I calculated the maximum atomic spin moments of 20 crystals that contain cobalt with r2SCAN, using VASP, and collected the results in the following table. The crystal structures used here had been relaxed beforehand with PBE+U. The column with the mean atomic mass was added from the formulas and was not an output of the calculations.

| crystal | structure | max. spin moment of an atom (μB) | mean atomic mass (u) |
|---|---|---|---|
| Mn2CoB2O6 | Pnnm | 4.57 | 26.04 |
| Mn9ZnCo2O16 | C2 | 4.42 | 33.35 |
| YFe4Co3O12 | Im-3 | 4.06 | 34.05 |
| RbCoMo2O8 | C2/m | 3.10 | 38.69 |
| MnCdCoO4 | Pmmn | 2.96 | 41.47 |
| ZnCr4CoO8 | F-43m | 2.90 | 32.88 |
| VCoO3F | Cmc2_1 | 2.90 | 29.48 |
| KCoPbO4 | Pnma | 2.81 | 52.75 |
| RbTiCoF7 | Cmcm | 2.76 | 32.53 |
| KCoO2 | I-42d | 2.71 | 32.51 |
| HfZnCoO4 | P4_322 | 2.66 | 52.40 |
| CoAg2GeO4 | Pc | 2.64 | 51.41 |
| Nb4Co3O13 | R3m | 2.62 | 37.82 |
| V2CoPb2O8 | P2_1/m | 2.61 | 54.09 |
| Ca7CoPb2O12 | C2 | 2.60 | 42.99 |
| K3Na11Co2O9 | P3 | 2.58 | 25.28 |
| MgCo7O8 | Cm | 2.57 | 35.30 |
| K4Co2NiO6 | C2/m | 1.69 | 33.00 |
| SrTi2Co2O8 | R-3 | 0.00 | 33.02 |
| Sr4TaCoO8 | Cmmm | 0.00 | 51.31 |

No clear relation between mean atomic mass and maximum atomic spin moment could be seen in this table. ZnCr4CoO8 (32.88 u) and SrTi2Co2O8 (33.02 u) were nearly matched in mean atomic mass, but not in maximum atomic spin moment, where ZnCr4CoO8 had 2.90 μB and SrTi2Co2O8 had 0.00 μB. The 3 crystals that contain manganese had a mean maximum atomic spin moment of 3.98 μB, while the mean for the remaining crystals was 2.42 μB. It should be kept in mind that calculations of this kind cannot tell whether every one of these crystals can be made. Some have only been proposed on paper.